## Volume per atom, density and formation energy across crystals that contain arsenic

Listed are 14 crystals that contain arsenic with their volume per atom, density and formation energy, as calculated with PBE in VASP. Mean atomic masses follow from the chemical formulas and are not results of the calculations.

```
crystal              volume per atom (Å³)  density (g/cm³)  formation energy (eV/atom)  mean atomic mass (u)
CsRbPdBiAs (Amm2)                   37.63            5.372                      -0.445                   122
ZrHfAlAsTe2 (P-4m2)                 21.86            7.935                      -0.767                   104
In5SbAs4 (R3m)                      30.98            5.335                      -0.200                   100
BaAs2 (P6/mmm)                      29.20            5.444                      -0.748                    96
GaIn5As6 (P3m1)                     28.66            5.279                      -0.235                    91
Al2GaInSb2As2 (Cc)                  28.15            4.660                      -0.239                    79
GaIn3As2P2 (R3m)                    26.59            4.887                      -0.236                    78
GaAs (P4/mmm)                       20.30            5.916                       0.182                    72
Al4Ga2SbAs4P (C222)                 24.15            4.010                      -0.388                    58
Al2GaAs3 (Cmcm)                     22.93            4.206                      -0.135                    58
Ga5As2P2N (R3m)                     20.14            4.736                      -0.223                    57
CaMgAsCl (Pmm2)                     24.80            2.926                      -1.249                    44
Fe3AsO7 (R3m)                       12.77            4.189                      -1.121                    32
Li6AsP (P-6m2)                      15.32            1.999                      -0.719                    18
```

- CsRbPdBiAs has the largest volume per atom in the table, 37.63 Å³. The smallest volume per atom, 12.77 Å³, belongs to Fe3AsO7.
- Where the mean atomic mass is higher, the volume per atom is mostly larger as well.
- One exception is ZrHfAlAsTe2 compared with Al2GaInSb2As2: its mean atomic mass is higher (104 u against 79 u), but its volume per atom is smaller (21.86 Å³ against 28.15 Å³).
- The mean volume per atom is 28.59 Å³ for the 4 crystals that contain indium and 22.91 Å³ for the remainder.

Whether every crystal listed here can be made is not settled by these calculations. Some are known only on paper.